For 8 films that contain lanthanum, the mean nearest-neighbour distance and band gap were calculated with PBEsol using Quantum ESPRESSO, and the results are given below.

| crystal | crystal structure | film | mean nearest-neighbour distance (Å) | band gap (eV) |
|---|---|---|---|---|
| LaY(11-20) | WC type | 5.4 Å | 3.414 | 0.00 |
| LaHg2(11-20) | P6/mmm | 12.5 Å | 3.033 | 0.00 |
| LaPd2Sb2(100) | P4/nmm | 4.6 Å | 2.715 | 0.00 |
| LaSeF(11-20) | P6_3/mmc | 6.3 Å | 2.491 | 1.80 |
| La2O3(0001) | P-3m1 | 18.1 Å | 2.416 | 3.91 |
| LaTiO3(001) | Pnma | 8.3 Å | 2.029 | 0.00 |
| LaGaO3(100) | – | 8 Å, O at the surface | 2.024 | 2.67 |
| LaCO(010) | C2/m | 7.9 Å | 1.936 | 2.71 |

The mean nearest-neighbour distance generally runs against the band gap: a larger band gap mostly comes with a smaller mean nearest-neighbour distance. Against this tendency, LaSeF(11-20) combines a larger band gap than LaTiO3(001) (1.80 eV against 0.00 eV) with a mean nearest-neighbour distance that is larger (2.491 Å against 2.029 Å). The 4 crystals that contain oxygen have a mean band gap of 2.32 eV, the others a mean of 0.45 eV.